The table below lists the volumes per atom of 9 crystals of space group P4/mmm that contain platinum, calculated with PBE+rVV10L in VASP. The mean atomic mass listed in the table is not a result of the calculations but follows directly from the chemical formula.

```
crystal,mean atomic mass (u),volume per atom (Å³)
Ta3Pt5W2,188.6,16.0
NiPtMo6,103.7,14.9
MnPt,125.0,14.4
FePt,125.5,13.8
Al2NiPt,76.9,13.3
Mn2FePt,90.2,12.8
Fe6NiPt,73.6,12.2
NiCu6Pt,79.4,12.2
Co6NiPt,75.9,11.4
```

The largest volume per atom in the table belongs to Ta3Pt5W2 (16.0 Å³), the smallest to Co6NiPt (11.4 Å³). In general, the mean atomic mass is higher where the volume per atom is larger, with some exceptions. The tendency does not hold for NiPtMo6 and FePt: with 14.9 Å³ the volume per atom of NiPtMo6 is larger than the 13.8 Å³ of FePt, while the mean atomic mass of NiPtMo6, 103.7 u, is lower than that of FePt, 125.5 u. The mean volume per atom is 12.8 Å³ for the 5 crystals that contain nickel and 14.2 Å³ for all other crystals in the table.